Distance to the site's neighbours, substitution energy and change in volume per atom for a set of point defects in crystals that contain bromine

All values in the table below are results of calculations with MACE-MPA-0+D3(BJ) in MACE 0.3.16. They give the distance to the site's neighbours, substitution energy and change in volume per atom of 8 point defects in crystals that contain bromine.

```
crystal      crystal structure                                                               defect  mean distance to neighbours (Å)  substitution energy (eV)  change in volume (%)
KBr                       R-3m  Te-doped, −2.4% biaxial strain in the (111) plane, cell of 32 atoms                            3.303                      3.41                  0.41
CdHgI2Br2                P-4m2                                           Se-doped, cell of 24 atoms                            2.574                      1.52                  0.34
Rb2IBr                  P4/mmm                                            S-doped, cell of 32 atoms                            3.253                      1.99                  0.37
NaLiNb2Br12                 Pc                                            S-doped, cell of 32 atoms                            2.176                      1.30                 −0.42
CdHgBr4                  P-4m2    Ag-doped, +2% biaxial strain in the (001) plane, cell of 24 atoms                            2.667                      2.08                  0.18
Te6Br2O11                 Cmcm                                           Al-doped, cell of 38 atoms                            1.784                     −2.46                 −1.14
Cs2SnI5Br                 I4mm                                           Sb-doped, cell of 36 atoms                            2.971                      0.64                  1.04
SbSBr                     Pnma                                           Te-doped, cell of 24 atoms                            2.946                      1.63                  0.45
```

A larger change in volume per atom goes, as a rule, with a larger distance to the site's neighbours. An exception is Sb-doped Cs2SnI5Br compared with Te-doped KBr. Although Sb-doped Cs2SnI5Br has the larger change in volume per atom, 1.04 % against 0.41 %, its distance to the site's neighbours of 2.971 Å is smaller than the 3.303 Å of Te-doped KBr. The tendency is also violated by Te-doped SbSBr relative to S-doped Rb2IBr. With 0.45 %, the change in volume per atom of Te-doped SbSBr is larger than the 0.37 % of S-doped Rb2IBr, whereas the distance to the site's neighbours of Te-doped SbSBr is smaller, at 2.946 Å against 3.253 Å. With respect to the distance to the site's neighbours, the extremes are Te-doped KBr at 3.303 Å and Al-doped Te6Br2O11 at 1.784 Å.

Only neutral defects are treated, and the pure elements serve as the source and sink of the exchanged atoms.